The following table gives calculated values of defect formation energy and density of states near the Fermi level for 12 point defects in crystals that contain platinum. All calculations used PBEsol and were run in the unnamed code.

| crystal | crystal structure | defect | defect formation energy (eV) | DOS within 0.4 eV of the Fermi level (states/eV per atom) |
|---|---|---|---|---|
| ThPt2 | cubic Laves | Th vacancy, cell of 23 atoms | -2.585 | 0.583 |
| Fe6CoPt | R-3m | Fe-on-Pt antisite, cell of 32 atoms | 0.177 | 0.754 |
| PdPtGe2 | Pmn2_1 | O interstitial, cell of 33 atoms | 0.465 | 0.292 |
| Mn3Ni2PtSb3 | P3m1 | Mn vacancy (next to 4 Ni), cell of 35 atoms | 0.585 | 0.350 |
| PdPtW | Imm2 | Pd-on-W antisite, −1.2% biaxial strain in the (001) plane, cell of 27 atoms | 0.679 | 0.619 |
| ZnAgPt2 | P4/mmm | Pt vacancy, cell of 31 atoms | 1.355 | 0.467 |
| BaPtSi3 | I4mm | Si vacancy (5-fold site), cell of 24 atoms | 1.568 | 0.332 |
| NiPt3Si4 | Pm | Pt vacancy (site 3 of 3), cell of 31 atoms | 1.778 | 0.273 |
| Ga3Pt2 | P-3m1 | Ga interstitial, cell of 31 atoms | 2.415 | 0.239 |
| Pt2W | Immm | Pt vacancy, cell of 26 atoms | 2.699 | 0.542 |
| Ti2NiPtSi2 | Pmn2_1 | Si vacancy (next to 3 Ni, 1 Pt and 5 Ti), cell of 23 atoms | 3.942 | 0.665 |
| La2AuPt3Si4 | Amm2 | La vacancy (next to 2 Au, 8 Pt and 8 Si), cell of 29 atoms | 4.851 | 0.417 |

No clear trend connects the density of states near the Fermi level with the defect formation energy for these crystals. The defect formation energy is highest for the La vacancy in La2AuPt3Si4 and lowest for the Th vacancy in ThPt2, at 4.851 eV and -2.585 eV respectively. The defect energies are for neutral defects, with atoms exchanged with the pure elements.